# Density, volume per atom and formation energy in crystals that contain tungsten

The table lists the density, volume per atom and formation energy of 7 crystals that contain tungsten, calculated with revPBE in SIESTA.

| crystal | structure | density (g/cm³) | volume per atom (Å³) | formation energy (eV/atom) |
|---|---|---|---|---|
| Li2TiWO6 | P4/m | 5.16 | 10.999 | −2.3871 |
| Li2WGeO6 | P4/m | 5.70 | 10.677 | −1.8418 |
| Ta2WN3 | R32 | 15.00 | 10.843 | −0.8476 |
| Ta3W2C5 | Immm | 14.63 | 11.019 | −0.3184 |
| Nb2W3 | I4/mmm | 14.36 | 17.052 | −0.0448 |
| W3Mo2 | I4/mmm | 15.22 | 16.220 | −0.0032 |
| ReW | CsCl type | 19.46 | 15.789 | 0.0847 |

- The smallest volume per atom in the table is that of Li2WGeO6 (10.677 Å³), and the largest volume per atom is that of Nb2W3 (17.052 Å³).
- The data show a tendency for the volume per atom to be larger in crystals whose formation energy is higher.
- The tendency does not hold for ReW relative to Nb2W3: with 0.0847 eV/atom against −0.0448 eV/atom, ReW has the higher formation energy, but its volume per atom of 15.789 Å³ is smaller than that of Nb2W3, 17.052 Å³.